Calculated substitution energy and maximum gap near the Fermi level of sulfur-doped crystals

Calculated values of substitution energy and maximum gap near the Fermi level are reported here for 15 sulfur-doped crystals. All calculations used PBE as implemented in VASP.

| crystal | crystal structure | defect | substitution energy (eV) | max. gap near the Fermi level (eV) |
|---|---|---|---|---|
| NaSnP | Cmc2_1 | S-doped, +1% biaxial strain in the (10-10) plane, cell of 24 atoms | -0.419 | 0.33 |
| NaMgAs | P4/nmm | S-doped, cell of 24 atoms | -0.170 | 0.77 |
| Bi2Te3 | – | S-doped, sheet, cell of 35 atoms | -0.028 | 0.90 |
| Zn2Cd2Te3Se | R3m | S-doped, cell of 32 atoms | 0.059 | 0.40 |
| CuCl | zinc blende | S-doped, cell of 32 atoms | 0.095 | 0.65 |
| YSc2InN4 | I-4m2 | S-doped, cell of 32 atoms | 1.089 | 0.65 |
| LiO | P6_3/mmc | S-doped, cell of 32 atoms | 1.736 | 1.52 |
| TiZnCl2O2 | – | S-doped, sheet, cell of 24 atoms | 2.441 | 1.39 |
| MgZn2O3 | Pmm2 | S-doped, cell of 48 atoms | 2.601 | 1.34 |
| Li3BrCl2 | P3m1 | S-doped, cell of 48 atoms | 2.888 | 4.17 |
| Ge3N4 | P31c | S-doped, cell of 28 atoms | 2.907 | 1.05 |
| CsK3Br4 | Im-3m | S-doped, cell of 32 atoms | 2.949 | 2.89 |
| Cs2BrCl | R-3m | S-doped, cell of 28 atoms | 3.160 | 3.39 |
| AlN | zinc blende | S-doped, cell of 54 atoms | 3.413 | 3.12 |
| Si3Ge3N8 | R-3m | S-doped, cell of 28 atoms | 3.743 | 1.03 |

Of all entries, S-doped Si3Ge3N8 shows the highest substitution energy (3.743 eV) and S-doped NaSnP the lowest (-0.419 eV). Substitution energy and maximum gap near the Fermi level tend to move together here. Crystals with a higher substitution energy mostly show a larger maximum gap near the Fermi level. The tendency does not hold for S-doped Si3Ge3N8 compared with S-doped Li3BrCl2. With substitution energy values of 3.743 eV and 2.888 eV, their maximum gaps near the Fermi level are 1.03 eV and 4.17 eV, so the maximum gap near the Fermi level of S-doped Si3Ge3N8 is smaller.

The defects are neutral, and their energies refer to atoms exchanged with the pure elements.